Table of basal-plane product of resistivity and mean free path and formation energy: crystals of two elements

Listed below are basal-plane product of resistivity and mean free path and formation energy of 6 crystals of two elements. All values were calculated with PBEsol using VASP 6.6.1.

```
crystal,structure,basal-plane product of resistivity and mean free path (×10⁻¹⁶ Ω m²),formation energy (eV/atom)
NiRu2,I4/mmm,4.1,0.1294
MoB,WC type,6.4,0.0374
CuPt3,P-6m2,4.8,-0.0362
Al3Co2,R-3m,9.2,-0.2254
MnPt,P4/mmm,12.2,-0.3903
MgPd3,I4/mmm,15.1,-0.4518
```

A larger basal-plane product of resistivity and mean free path tends to go with a lower formation energy, with some exceptions. MoB and CuPt3 go against this tendency. The basal-plane product of resistivity and mean free path of MoB is 6.4 ×10⁻¹⁶ Ω m² and that of CuPt3 is 4.8 ×10⁻¹⁶ Ω m², but the formation energy of MoB, 0.0374 eV/atom, is higher than that of CuPt3, -0.0362 eV/atom. The formation energy is highest for NiRu2 and lowest for MgPd3.